We start from a table of 17 point defects in crystals that contain oxygen. For each one it gives the maximum atomic spin moment and maximum gap near the Fermi level, as calculated with r2SCAN in Quantum ESPRESSO 7.5. The atomic positions and cell shapes come from an earlier relaxation with PBE.

```
crystal     crystal structure                        defect  max. spin moment of an atom (μB)  max. gap near the Fermi level (eV)
RbClO3                    R3m  Rb vacancy, cell of 34 atoms                              0.04                                5.88
ScTaSi2O8               I-4m2                        25% Al                              0.15                                3.41
HfTi3O8                  Cmmm    Nb-doped, cell of 24 atoms                              0.17                                2.35
TiO2                     Pbcn                        25% Nb                              0.27                                2.89
MgSiO3                   C2/m    Ag-doped, cell of 30 atoms                              0.39                                2.73
LiCoO2                   R-3m    Cl-doped, cell of 28 atoms                              0.40                                0.62
KLaTi2O6                 Amm2                       8.33% P                              0.43                                0.45
SiCO4                  C222_1                       12.5% N                              0.45                                4.12
Na5ReO6                  C2/m                        20% Mg                              0.50                                1.92
ZrHfSi2O8               I-4m2                       12.5% N                              0.56                                2.48
BaSrTi2O6                Amm2                       16.7% N                              0.64                                1.05
Ba2ZrTiO6               Fm-3m                       16.7% N                              0.67                                1.30
YAlO3                    P3m1                       16.7% N                              0.71                                1.03
MgZn2O3                  P3m1                       16.7% N                              0.74                                0.36
TiSiO4                 I4_1md                         25% V                              0.85                                1.17
Ti3NiO6                    R3                       16.7% N                              1.10                                0.41
Li2NbMn3O8               C2/m  Li vacancy, cell of 27 atoms                              3.31                                0.70
```

Of the crystals in the table, the Rb vacancy in RbClO3 has the largest maximum gap near the Fermi level, 5.88 eV, and MgZn2O3 with 16.7% N the smallest, 0.36 eV. If we order the crystals by maximum gap near the Fermi level, the maximum atomic spin moment mostly falls along the list. A case that runs against it is SiCO4 with 12.5% N, whose maximum gap near the Fermi level of 4.12 eV exceeds the 2.35 eV of Nb-doped HfTi3O8, while its maximum atomic spin moment of 0.45 μB is larger than the value for Nb-doped HfTi3O8, 0.17 μB. Likewise, Ba2ZrTiO6 with 16.7% N and Cl-doped LiCoO2 do not follow the tendency. For Ba2ZrTiO6 with 16.7% N we find a maximum gap near the Fermi level of 1.30 eV and a maximum atomic spin moment of 0.67 μB, for Cl-doped LiCoO2 a maximum gap near the Fermi level of 0.62 eV and a maximum atomic spin moment of 0.40 μB. So Ba2ZrTiO6 with 16.7% N has the larger maximum gap near the Fermi level, while its maximum atomic spin moment is larger.